### Mean nearest-neighbour distances for a set of crystals that contain sodium

For 14 crystals that contain sodium, the table gives the mean nearest-neighbour distances as calculated with PBE+D4 in CP2K. Mean atomic masses are obtained from the formulas, independently of any calculation.

<table>
<tr><th>crystal</th><th>structure</th><th>mean nearest-neighbour distance (Å)</th><th>mean atomic mass (u)</th></tr>
<tr><td>RbNaBr2</td><td>P4/mmm</td><td>3.2992</td><td>67.1</td></tr>
<tr><td>NaTl</td><td>Fd-3m</td><td>3.2919</td><td>113.7</td></tr>
<tr><td>KNaBr3</td><td>R-3c</td><td>2.9673</td><td>60.4</td></tr>
<tr><td>K2NaGaP2</td><td>Ibam</td><td>2.7908</td><td>38.8</td></tr>
<tr><td>NaLiCl2</td><td>P4/mmm</td><td>2.7130</td><td>25.2</td></tr>
<tr><td>Na3SbS4</td><td>I-43m</td><td>2.5920</td><td>39.9</td></tr>
<tr><td>RbNaF2</td><td>R-3m</td><td>2.5485</td><td>36.6</td></tr>
<tr><td>KNaF2</td><td>R-3m</td><td>2.4797</td><td>25.0</td></tr>
<tr><td>NaS4I</td><td>I4_1/amd</td><td>2.3614</td><td>46.4</td></tr>
<tr><td>Na5In3O4</td><td>I4/mmm</td><td>2.2903</td><td>43.6</td></tr>
<tr><td>NaAg2PS4</td><td>I-42m</td><td>2.2796</td><td>49.7</td></tr>
<tr><td>NaBiO2</td><td>C2/c</td><td>2.2702</td><td>66.0</td></tr>
<tr><td>NaAg2PS4</td><td>P-42_1m</td><td>2.2625</td><td>49.7</td></tr>
<tr><td>NaIO3</td><td>P2_13</td><td>2.0150</td><td>39.6</td></tr>
</table>

Between the mean atomic mass and the mean nearest-neighbour distance there is no clear relation in this data. Na3SbS4 and NaIO3 have nearly the same mean atomic mass (39.9 u and 39.6 u) but clearly different values of mean nearest-neighbour distance (2.5920 Å and 2.0150 Å). In the table, RbNaBr2 has the largest mean nearest-neighbour distance, at 3.2992 Å, and NaIO3 has the smallest mean nearest-neighbour distance, at 2.0150 Å.

Whether every crystal listed here can be made is not determined by these calculations, and some are known only as calculated structures.